## Crystals that contain strontium: maximum atomic spin moments

Below are maximum atomic spin moments of 15 crystals that contain strontium, calculated with LDA using GPAW. Unlike the other columns, the mean atomic mass needs no calculation beyond the formula.

```
crystal                mean atomic mass (u)  max. spin moment of an atom (μB)
SrCaVO4 (I4mm)                         34.7                              0.66
Sr2TiMnO6 (P4/mmm)                     37.4                              2.50
Sr2TiMnO6 (Fm-3m)                      37.4                              2.49
Sr2MnCoO6 (P4/mmm)                     38.5                              2.21
SrZrFe2O6 (P4/mmm)                     38.7                              1.44
SrMg4Ti (P-6m2)                        38.8                              0.64
Sr2CrMoO6 (P4/mmm)                     41.9                              2.01
Sr2MnO4 (I4/mmm)                       42.0                              2.41
SrCaRu2O6 (Imm2)                       42.6                              0.46
Sr4Cr2WMoO12 (I4/mmm)                  46.3                              2.07
Sr2ZrRuO6 (I4/m)                       46.4                              1.36
SrRuO3 (I4/mcm)                        47.3                              0.69
BaSr2Co3O6 (C2)                        48.8                              2.29
Sr2CrWO6 (P4/mmm)                      50.7                              2.16
SrMn2P2 (P-3m1)                        51.9                              1.21
```

The largest maximum atomic spin moment in the table belongs to Sr2TiMnO6 (P4/mmm), at 2.50 μB, and the smallest to SrCaRu2O6, at 0.46 μB. The maximum atomic spin moment and the mean atomic mass of these crystals vary independently, as far as the table shows. Averaged over the 3 crystals that contain ruthenium, the maximum atomic spin moment is 0.84 μB. The remaining crystals average 1.84 μB. These results say nothing about whether every crystal here can be made. Some are known only on paper.